The table lists the densities of states near the Fermi level of 13 crystals that contain nitrogen, calculated with rev-vdW-DF2 in Quantum ESPRESSO. The column for mean atomic mass is derived from the formula of each crystal and involves no calculation.

| crystal | structure | DOS within 0.2 eV of the Fermi level (states/eV per atom) | mean atomic mass (u) |
|---|---|---|---|
| Ga4N | P-43m | 0.450 | 59 |
| Ga2PN | P-3m1 | 0.337 | 46 |
| InBSbN | Pmm2 | 0.336 | 65 |
| InCdH2N | P-6m2 | 0.329 | 49 |
| Ga3Sb2N | Immm | 0.291 | 78 |
| AuBIN | P3m1 | 0.253 | 87 |
| AlBSbN | Pmm2 | 0.244 | 43 |
| AlB3P2N2 | P3m1 | 0.243 | 19 |
| GaBSbN | Pmm2 | 0.207 | 54 |
| ScGa2BN4 | P-6m2 | 0.200 | 31 |
| Ga2InSbN2 | P3m1 | 0.195 | 67 |
| GaB3Sb2N2 | Pmm2 | 0.181 | 47 |
| NbN | WC type | 0.115 | 53 |

The largest and smallest values of density of states near the Fermi level are found for Ga4N (0.450 states/eV per atom) and NbN (0.115 states/eV per atom) respectively. Knowing the mean atomic mass of a crystal here says little about its density of states near the Fermi level. For AlBSbN 0.244 states/eV per atom, GaBSbN 0.207 states/eV per atom, InBSbN 0.336 states/eV per atom, where only one element changes down a group, the density of states near the Fermi level neither rises nor falls consistently.